# Calculated maximum atomic spin moment and density of states near the Fermi level of crystals that contain sodium

Below are 8 crystals that contain sodium. Their maximum atomic spin moment and density of states near the Fermi level were computed at the PBE level with the unnamed code.

```
crystal            max. spin moment of an atom (μB)  DOS within 0.2 eV of the Fermi level (states/eV per atom)
NaCr2S4 (P2/m)                                 2.48                                                      0.711
Na2CoRuO4 (C2/m)                               2.58                                                      0.574
NaLaRu2O6 (Fm-3m)                              0.86                                                      0.523
Ba2NaRuO6 (Fm-3m)                              0.33                                                      0.503
Ba2NaOsO6 (Fm-3m)                              0.24                                                      0.494
NaCa2OsO6 (Fm-3m)                              0.22                                                      0.452
Na2CrFeF6 (C2/m)                               3.28                                                      0.437
NaFeO2 (R-3m)                                  3.82                                                      0.347
```

Now we compare the maximum atomic spin moment with the density of states near the Fermi level. In this table, no clear relation between them can be seen.